**A survey of point defects in crystals that contain molybdenum: computed distance to the site's neighbours and change in volume per atom**

The table below collects the distance to the site's neighbours and change in volume per atom of 10 point defects in crystals that contain molybdenum, all of which were calculated at the SevenNet-0+D3(BJ) level with SevenNet 0.13.0.

| crystal | crystal structure | defect | mean distance to neighbours (Å) | change in volume (%) |
|---|---|---|---|---|
| WMoSeS3 | P3m1 | I-doped, cell of 24 atoms | 2.7564 | 1.995 |
| MoSeS | C2/m | In-doped, cell of 24 atoms | 2.6047 | 3.405 |
| WMoTe2SeS | Cm | Ta-doped, cell of 24 atoms | 2.6599 | 0.303 |
| WMo3Se8 | P-6m2 | Ta-doped, cell of 36 atoms | 2.5683 | 0.138 |
| MoS2 | P6_3/mmc | Bi-doped, cell of 24 atoms | 2.7438 | 2.458 |
| MoTeSe | Pmma | In-doped, cell of 24 atoms | 2.8113 | 2.057 |
| MoSi2 | P6_222 | Mn-doped, cell of 27 atoms | 2.5244 | −1.602 |
| W2Mo2SeS7 | P3m1 | 16.7% V | 2.4134 | −0.378 |
| W3MoSe6S2 | P3m1 | 25% Br | 2.6081 | 1.769 |
| WMoTe2S2 | P3m1 | P-doped, cell of 36 atoms | 2.4689 | −1.651 |

At one end of the range of distances to the site's neighbours stands In-doped MoTeSe with 2.8113 Å, at the other W2Mo2SeS7 with 16.7% V with 2.4134 Å. In most of these crystals a larger change in volume per atom is matched by a larger distance to the site's neighbours, although this holds as a tendency rather than a rule. One departure from the trend concerns In-doped MoSeS and I-doped WMoSeS3. Although the change in volume per atom of In-doped MoSeS is larger, at 3.405 % compared with 1.995 %, its distance to the site's neighbours is smaller, 2.6047 Å against 2.7564 Å.